## Mean nearest-neighbour distance and density of crystals of space group Pc

This update covers 9 crystals of space group Pc, with the mean nearest-neighbour distance and density of each calculated with PBEsol in the unnamed plane-wave code.

| crystal | mean nearest-neighbour distance (Å) | density (g/cm³) |
|---|---|---|
| PdPtI4 | 2.60 | 7.144 |
| Nb2AsP | 2.54 | 7.405 |
| ZrVSe4 | 2.52 | 5.977 |
| Si3Ge3Sn2 | 2.45 | 4.588 |
| PdPtBr4 | 2.43 | 6.400 |
| PdPtCl4 | 2.29 | 5.080 |
| AlBSbAs | 2.24 | 4.769 |
| ZrTiO4 | 1.91 | 5.190 |
| SnSiO4 | 1.73 | 3.492 |

On the whole, the mean nearest-neighbour distance follows the density upward, although some crystals may not fit the trend. ZrTiO4 and Si3Ge3Sn2 go against this. The density of ZrTiO4 is higher (5.190 g/cm³ versus 4.588 g/cm³), but its mean nearest-neighbour distance, 1.91 Å, is smaller than the 2.45 Å of Si3Ge3Sn2. The density grows steadily along PdPtCl4 5.080 g/cm³, PdPtBr4 6.400 g/cm³, PdPtI4 7.144 g/cm³, where only one element moves down its group.